The table lists minimum direct gap, surface energy and ionisation energy for 6 films that contain tungsten, calculated with PBE in SIESTA.

| crystal | crystal structure | film | minimum direct gap (eV) | surface energy (J/m²) | ionisation energy (eV) |
|---|---|---|---|---|---|
| IrWO4(100) | P-42_1m | 9.2 Å | 0.29 | 1.138 | 5.3 |
| WO3(100) | P4/ncc | 10.7 Å | 1.35 | 0.747 | 8.4 |
| AlWN2(11-20) | P3m1 | 6.0 Å | 0.41 | 1.388 | 3.7 |
| CaWO4(001) | I4_1/a | 11.5 Å | 3.87 | 0.509 | 7.3 |
| BaWO4(110) | I4_1/amd | 5.7 Å | 4.61 | 0.449 | 6.6 |
| HfWO4(100) | Pmn2_1 | 6.1 Å | 0.26 | 1.006 | 3.4 |

The ionisation energy is highest for WO3(100), at 8.4 eV, and lowest for HfWO4(100), at 3.4 eV. Across the table, ionisation energies and minimum direct gaps mostly rise together. Exceptions exist, among them WO3(100) and BaWO4(110). The ionisation energy of WO3(100) is higher (8.4 eV versus 6.6 eV), while its minimum direct gap is smaller (1.35 eV versus 4.61 eV).